Table of density of states near the Fermi level and Young's modulus, crystals of two elements

The table below lists the density of states near the Fermi level and Young's modulus of 15 crystals of two elements, calculated with LDA in CP2K 2026.2. The mean atomic mass is not a product of the calculations. It is fixed by the chemical formula.

```
crystal,structure,DOS within 0.2 eV of the Fermi level (states/eV per atom),mean atomic mass (u),Young's modulus (GPa)
CaGe2,P6_3mc,0.114,62,94.2
Ge7C,R3,0.181,65,118.3
ZnAg,WC type,0.294,87,103.0
HgSe,NiAs type,0.313,140,9.3
Sb2Se3,R-3m,0.323,96,74.1
BiSe,P2_1/c,0.332,144,35.3
YGa3,Cu3Au type,0.428,75,115.0
CuTe,rock salt,0.480,96,81.4
Si3Sn,R-3m,0.502,51,125.1
VSi2,P6_422,0.571,36,384.3
MnSi2,I4/mcm,0.586,37,315.4
ZrS,rock salt,0.594,62,185.4
CuSe,zinc blende,0.754,71,33.1
CuO,zinc blende,1.079,40,53.8
FeCo,WC type,1.664,57,428.1
```

- A higher Young's modulus generally goes together with a lower mean atomic mass in this table.
- Comparing Ge7C with CuO gives a counterexample. The Young's modulus is higher for Ge7C (118.3 GPa against 53.8 GPa), while the mean atomic mass is higher (65 u against 40 u).
- Likewise, CuTe does not follow the tendency when set beside CuSe. Its Young's modulus is higher (81.4 GPa against 33.1 GPa for CuSe), and yet its mean atomic mass (96 u) is higher than that of CuSe (71 u).
- Averaged over the 3 crystals that contain silicon, the Young's modulus is 274.9 GPa. For the others the average is 110.9 GPa.